Table: mean nearest-neighbour distance and formation energy of crystals of three elements

The table below lists the mean nearest-neighbour distance and formation energy of 12 crystals of three elements, calculated with r2SCAN in VASP 6.6.1.

| crystal | mean nearest-neighbour distance (Å) | formation energy (eV/atom) |
|---|---|---|
| TiRu2Mo (P4/mmm) | 2.637 | -0.311 |
| TaIrO4 (Pmmm) | 2.001 | -1.958 |
| In2TeSe (P4/mmm) | 3.198 | -0.159 |
| Sn2TeS3 (C2) | 2.473 | -0.344 |
| Ge12SnPb3 (Pm) | 2.517 | 0.123 |
| CdPbP2 (P-4m2) | 2.582 | 0.028 |
| V3MoO8 (C2/m) | 1.936 | -2.539 |
| LiAsSe2 (P4/mmm) | 2.644 | -0.514 |
| Na2GaIn (F-43m) | 3.058 | -0.175 |
| Ru3CN2 (Amm2) | 1.963 | 0.621 |
| Zn3As2P4 (P-43m) | 2.457 | 0.091 |
| Zn2TeSe (Pmc2_1) | 2.506 | -0.685 |

Ru3CN2 has the highest formation energy in the table, at 0.621 eV/atom, whereas the lowest formation energy belongs to V3MoO8, at -2.539 eV/atom. In this table there is no clear relation between the mean nearest-neighbour distance and the formation energy. Although the mean nearest-neighbour distance of TaIrO4 (2.001 Å) is almost equal to that of Ru3CN2 (1.963 Å), their formation energies differ clearly, at -1.958 eV/atom and 0.621 eV/atom.